## Worked example: maximum atomic spin moment and formation energy of crystals of space group R-3

This table gives calculated values of maximum atomic spin moment and formation energy for 10 crystals of space group R-3. The calculations were done with PBE in VASP 6.6.1. Unlike the other columns, the mean atomic mass is simply worked out from the formula of each crystal.

| crystal | mean atomic mass (u) | max. spin moment of an atom (μB) | formation energy (eV/atom) |
|---|---|---|---|
| Ce2AlGaO6 | 47.3 | 1.0 | -2.88 |
| ZrMnB2O6 | 26.4 | 4.5 | -2.52 |
| HfNiO3 | 57.0 | 1.6 | -2.29 |
| La2FeBiO6 | 63.9 | 3.9 | -2.26 |
| FeCoO3 | 32.6 | 3.3 | -1.11 |
| FeCo3O8 | 30.1 | 1.2 | -0.88 |
| CaLi3MnP3 | 26.1 | 1.9 | -0.64 |
| Hf3Co3Ni | 110.1 | 0.3 | -0.39 |
| FeCo3Se8 | 72.0 | 0.7 | -0.29 |
| Co3PdSb8 | 104.8 | 0.0 | -0.14 |

As a rule, crystals with a larger maximum atomic spin moment have a lower mean atomic mass, though there are exceptions. Compared with FeCo3O8, La2FeBiO6 has the larger maximum atomic spin moment (3.9 μB against 1.2 μB), yet its mean atomic mass of 63.9 u is higher than the 30.1 u of FeCo3O8. The largest maximum atomic spin moment in this table is that of ZrMnB2O6, 4.5 μB, while the smallest is that of Co3PdSb8, 0.0 μB.